I ran PBE calculations in VASP for 8 films that contain tungsten and collected their surface energy and mean nearest-neighbour distance in the table below.

| crystal | crystal structure | film | surface energy (J/m²) | mean nearest-neighbour distance (Å) |
|---|---|---|---|---|
| TaNbW3(110) | I4mm | 9.1 Å | 2.892 | 2.711 |
| W2MoSi6(100) | C2/m | 7.9 Å | 2.379 | 2.553 |
| TaWSi4(100) | Cmmm | 6.9 Å | 2.221 | 2.581 |
| WP(100) | Pnma | 8.6 Å | 2.212 | 2.451 |
| WSiGe(100) | I4mm | 4.9 Å | 2.054 | 2.529 |
| WMo3N2(100) | Imm2 | 4.2 Å | 1.972 | 2.102 |
| IrWO4(100) | Cmmm | 13.2 Å | 1.578 | 1.957 |
| ZrWN2(11-20) | P-6m2 | 5.5 Å | 0.736 | 2.124 |

I get the highest surface energy for TaNbW3(110), at 2.892 J/m², and the lowest surface energy for ZrWN2(11-20), at 0.736 J/m². Sorting by mean nearest-neighbour distance roughly sorts by surface energy too, since larger mean nearest-neighbour distances tend to come with higher surface energies.

TaWSi4(100) and W2MoSi6(100) go against this. TaWSi4(100) has the larger mean nearest-neighbour distance of the two, 2.581 Å compared with 2.553 Å, but its surface energy, 2.221 J/m², is lower than the 2.379 J/m² of W2MoSi6(100). Similar mean nearest-neighbour distance does not mean similar surface energy here: WMo3N2(100) (2.102 Å, 1.972 J/m²) and ZrWN2(11-20) (2.124 Å, 0.736 J/m²).